### Table of density of states near the Fermi level and defect formation energy for platinum vacancies

This table gives calculated values of the density of states near the Fermi level and defect formation energy for 6 platinum vacancies, obtained with LDA in VASP.

```
crystal   crystal structure                                                      defect  DOS within 0.4 eV of the Fermi level (states/eV per atom)  defect formation energy (eV)
ZrPtSi2                Pmma                                Pt vacancy, cell of 31 atoms                                                       0.51                          2.08
PtIr                   R-3m                                Pt vacancy, cell of 31 atoms                                                       1.24                          1.15
HgPt2Se3              P-3m1                  Pt vacancy (6-fold site), cell of 35 atoms                                                       0.17                          1.14
Pt2SiGe              Pmc2_1  Pt vacancy (next to 4 Ge, 4 Pt and 2 Si), cell of 31 atoms                                                       0.26                          1.32
BaPtP                 P2_13                                Pt vacancy, cell of 23 atoms                                                       0.40                          2.10
PtBi              NiAs type                                Pt vacancy, cell of 31 atoms                                                       0.46                          0.66
```

In this set of crystals, defect formation energy and density of states near the Fermi level appear to be unrelated. The defect formation energy ranges from 0.66 eV for the Pt vacancy in PtBi to 2.10 eV for the Pt vacancy in BaPtP. Defect energies are for neutral defects, with atoms exchanged with the pure elements.